For each of 13 point defects in crystals that contain niobium, the table gives change in volume per atom and distance to the site's neighbours. Values are results of PET-OMAD-S calculations carried out with UPET 0.3.1.

| crystal | crystal structure | defect | change in volume (%) | mean distance to neighbours (Å) |
|---|---|---|---|---|
| Nb | bcc | 6.25% Mn | −2.7 | 2.7424 |
| Ti3NbC4 | Pmmm | 6.25% B | 0.7 | 2.2062 |
| Nb4AlC3 | P6_3/mmc | 4.17% Hf | 0.4 | 2.2010 |
| TiNbAl6 | C2/m | 5.56% Zn | −0.3 | 2.7935 |
| NbWMo | P3m1 | Zr-doped, cell of 27 atoms | 0.6 | 2.7958 |
| Nb2WSi3C6 | P3m1 | As-doped, cell of 48 atoms | 2.9 | 2.2251 |
| Nb3C2I | P-3m1 | 16.7% W | −1.2 | 2.1053 |
| NbMoN2 | P-6m2 | 6.25% C | 0.2 | 2.1861 |
| ZrTi3NbN5 | I4mm | 20% S | 13.9 | 2.5629 |
| Nb2Si3C5 | P3m1 | 8.33% Sb | 2.0 | 2.0828 |
| Ta3NbC4 | Cmmm | Pb-doped, cell of 32 atoms | 2.2 | 2.3279 |
| TiNb2Mo4 | Fmm2 | Sn-doped, cell of 28 atoms | 0.7 | 2.9954 |
| HfNb2Mo3N6 | P-6m2 | 16.7% C | 0.5 | 2.1594 |

No clear relation between the distance to the site's neighbours and the change in volume per atom is apparent in this table. Sn-doped TiNb2Mo4 has the largest distance to the site's neighbours in this set (2.9954 Å). The smallest value is that of Nb2Si3C5 with 8.33% Sb (2.0828 Å).